A table of isotopically pure lattice thermal conductivity at 300 K, Young's modulus and elastic constant C11 for crystals of space group P3m1 that contain phosphorus

We used VASP 6.6.1 with PBEsol to calculate the isotopically pure lattice thermal conductivity at 300 K, Young's modulus and elastic constant C11 of 9 crystals of space group P3m1 that contain phosphorus. The table shows what came out.

\begin{tabular}{lrrr}
\hline
crystal & lattice thermal conductivity at 300 K, single isotopes (W/(m K)) & Young's modulus (GPa) & C11 (GPa) \\
\hline
B3SbAsP & 180.6 & 266.37 & 292.40 \\
GaBPN & 146.0 & 290.18 & 353.49 \\
Al2BSbP2 & 55.2 & 132.99 & 169.09 \\
Ga3AsP2 & 39.6 & 123.60 & 154.58 \\
Al3Ga3AsP5 & 38.6 & 117.91 & 151.55 \\
Al2GaAs2P & 31.2 & 108.20 & 141.68 \\
Al2InP3 & 30.9 & 103.42 & 140.31 \\
AlIn2SbP2 & 28.7 & 69.92 & 97.72 \\
CaMg2AsP & 5.3 & 98.23 & 114.25 \\
\hline
\end{tabular}

Crystals with a higher elastic constant C11 mostly also have a higher isotopically pure lattice thermal conductivity at 300 K. One case that goes against this is GaBPN compared with B3SbAsP. With an elastic constant C11 of 353.49 GPa against 292.40 GPa, GaBPN has the higher elastic constant C11, but its isotopically pure lattice thermal conductivity at 300 K of 146.0 W/(m K) is lower than the 180.6 W/(m K) of B3SbAsP.

For the 3 crystals in the table that contain boron, the mean isotopically pure lattice thermal conductivity at 300 K comes to 127.3 W/(m K). For all the others it is 29.1 W/(m K). The isotopically pure lattice thermal conductivity at 300 K ranges from 5.3 W/(m K) for CaMg2AsP up to 180.6 W/(m K) for B3SbAsP.